# Ionisation energy and minimum direct gap across films with (010) faces

This covers 13 films with (010) faces. For each one the table gives ionisation energy and minimum direct gap, calculated with PBE in SIESTA 5.4.2. All crystal structures come from an earlier relaxation with PBEsol.

```
crystal         crystal structure              film  ionisation energy (eV)  minimum direct gap (eV)
Li2TaNbO6(010)               Amm2             6.6 Å                     7.6                      3.9
Ga2SiGeO7(010)                 Cm            12.4 Å                     7.5                      2.9
YTaO4(010)                   P2/c             5.4 Å                     7.5                      4.7
Al2SiGeO7(010)                 Cm             7.9 Å                     7.3                      2.9
GeSnO4(010)                P2_1/c             7.4 Å                     7.3                      1.1
LaNbO4(010)                  C2/c            11.4 Å                     6.6                      3.6
LaTaO4(010)                Cmc2_1            22.0 Å                     6.1                      3.4
Zn2SeS(010)                    Cm             9.7 Å                     5.7                      2.5
Ga3InAs4(010)                  Cm             4.1 Å                     5.4                      1.8
Ge4Te2SeS(010)                 Cm             6.0 Å                     4.8                      0.9
PdPtSe4(010)               P2_1/c             8.9 Å                     4.7                      0.5
SiGe(010)                    Imm2  19.4 Å, H-capped                     4.3                      0.5
SrCaSi(010)                  Pnma             7.3 Å                     2.1                      0.2
```

YTaO4(010) has the largest minimum direct gap, at 4.7 eV. SrCaSi(010) has the smallest, at 0.2 eV. Ionisation energy and minimum direct gap tend to go together. Where the ionisation energy is higher, the minimum direct gap is usually larger too. It doesn't hold for every pair. Ga2SiGeO7(010) has an ionisation energy of 7.5 eV and LaNbO4(010) one of 6.6 eV. Still, the minimum direct gap of Ga2SiGeO7(010) (2.9 eV) is smaller than that of LaNbO4(010) (3.6 eV). The 3 crystals that contain tantalum have a mean minimum direct gap of 4.0 eV. The others average 1.7 eV.